## Computed density of states near the Fermi level, formation energy and mean nearest-neighbour distance: crystals that contain cobalt

VASP calculations with PBE give the density of states near the Fermi level, formation energy and mean nearest-neighbour distance listed here for 15 crystals that contain cobalt. These results say nothing about whether every listed crystal can be made, and some have never existed outside of paper.

```
crystal     structure  DOS within 0.2 eV of the Fermi level (states/eV per atom)  formation energy (eV/atom)  mean nearest-neighbour distance (Å)
CoCuAgSn        F-43m                                                      0.721                       0.211                                2.722
FeCo3          P4/mmm                                                      1.071                       0.100                                2.478
Fe2CoNiPd2       Amm2                                                      0.803                      −0.024                                2.577
Fe3Co2           C2/m                                                      0.645                      −0.036                                2.451
MnCoPdPt         P4mm                                                      1.307                      −0.049                                2.549
Fe3Co2         P4/mmm                                                      0.566                      −0.058                                2.460
Fe4Co3Pt         Cmmm                                                      0.990                      −0.059                                2.476
FeCo2Ni4Pt       P4mm                                                      0.981                      −0.062                                2.508
Zr4CoAg          I422                                                      1.300                      −0.071                                2.782
Co2PdRuGe4         Pm                                                      0.403                      −0.243                                2.423
HfCo2Si4Ge         Pm                                                      0.446                      −0.285                                2.327
AlCoNiPt         P4mm                                                      1.048                      −0.325                                2.498
CoPdSi2          P2_1                                                      0.439                      −0.411                                2.400
KNaCo4Se4        C2/m                                                      0.792                      −0.433                                2.533
CoPt2IrSi4         Pm                                                      0.194                      −0.665                                2.378
```

Where the density of states near the Fermi level is higher, the mean nearest-neighbour distance is usually larger too. Compare FeCo3 and CoCuAgSn: the density of states near the Fermi level is higher for FeCo3 (1.071 states/eV per atom, against 0.721 states/eV per atom), but the mean nearest-neighbour distance is smaller (2.478 Å, against 2.722 Å).